**Computed defect formation energy and maximum gap near the Fermi level for a set of point defects in crystals that contain phosphorus**

The table lists the defect formation energy and maximum gap near the Fermi level of 13 point defects in crystals that contain phosphorus, calculated with PBEsol in the unnamed code.

```
crystal     crystal structure                                                                               defect  defect formation energy (eV)  max. gap near the Fermi level (eV)
PH4F                   P6_3mc                                            H vacancy (next to 1 F), cell of 35 atoms                          2.04                                 3.6
AlGa2P3                  P3m1                                    Al-on-Ga antisite (site 3 of 4), cell of 48 atoms                         -0.33                                 1.4
Al2In2AsP3                 Cm  Al vacancy (next to 4 P), +0.5% biaxial strain in the (001) plane, cell of 31 atoms                          4.92                                 1.3
Al3InAs3P                  Pm                                   In-on-Al antisite (next to 4 As), cell of 32 atoms                          0.68                                 1.3
AlGa2In2P5                 Cm                                                    Cu interstitial, cell of 31 atoms                          1.80                                 1.1
K4ZnP2                   R-3m   K vacancy (10-fold site), +1% biaxial strain in the (0001) plane, cell of 27 atoms                          1.76                                 0.9
GaIn3P4                    Cm                                            P vacancy (site 2 of 4), cell of 31 atoms                          2.39                                 0.8
TiPBr                       –                                            P-on-Ti antisite, sheet, cell of 36 atoms                          1.97                                 0.7
Cd2PCl                    R3m                                                   Cl-on-P antisite, cell of 28 atoms                         -1.74                                 0.6
HgP4                   P2_1/c                                                         Hg vacancy, cell of 39 atoms                          1.35                                 0.6
Cd2AsP3                    C2                                                    Cu interstitial, cell of 25 atoms                          0.96                                 0.3
In3AsP2                  Imm2                            P-on-In antisite (next to 1 As and 3 P), cell of 30 atoms                          2.20                                 0.3
GaInP2                   P3m1                                                   P-on-In antisite, cell of 36 atoms                          1.67                                 0.2
```

The defect formation energy and the maximum gap near the Fermi level do not appear to be related in any consistent way here. The 6 crystals that contain indium have a mean defect formation energy of 2.28 eV. For the remainder the mean is 0.86 eV. These are neutral defects, with energies calculated for atoms exchanged with the pure elements.